# Crystals that contain rubidium: volume per atom, density, band gap and formation energy

The volume per atom, density, band gap and formation energy given here for 8 crystals that contain rubidium are computed values. They come from PBE calculations carried out with SIESTA.

| crystal | structure | volume per atom (Å³) | density (g/cm³) | band gap (eV) | formation energy (eV/atom) |
|---|---|---|---|---|---|
| Rb2Bi3 | Fmmm | 44.430 | 6.0 | 0.00 | −0.356 |
| Rb3Bi | P6_3/mmc | 49.147 | 3.9 | 0.00 | −0.358 |
| RbMgInP2 | P-4m2 | 31.671 | 3.0 | 0.79 | −0.459 |
| Rb2As3 | Fmmm | 37.447 | 3.5 | 0.43 | −0.502 |
| RbNa3O12 | I-42m | 14.418 | 2.5 | 0.00 | −0.636 |
| RbKSn2O3 | R-3m | 23.924 | 4.1 | 1.34 | −1.428 |
| Rb2PdCl4 | P4/mmm | 32.465 | 3.1 | 1.57 | −1.667 |
| RbNa2BO3 | Pmmn | 14.230 | 3.2 | 2.94 | −2.086 |

Of all crystals listed, Rb2Bi3 has the highest formation energy (−0.356 eV/atom). RbNa2BO3 has the lowest formation energy (−2.086 eV/atom). In this table, the formation energy mostly falls as the band gap rises. A few crystals may depart from this. Compare RbMgInP2 with RbNa3O12. The band gap is 0.79 eV for RbMgInP2 and 0.00 eV for RbNa3O12. The formation energy, however, is −0.459 eV/atom for RbMgInP2 and −0.636 eV/atom for RbNa3O12, so that of RbMgInP2 is higher. Of the crystals listed, 3 contain oxygen. These have a mean formation energy of −1.383 eV/atom, compared with −0.668 eV/atom for the remainder.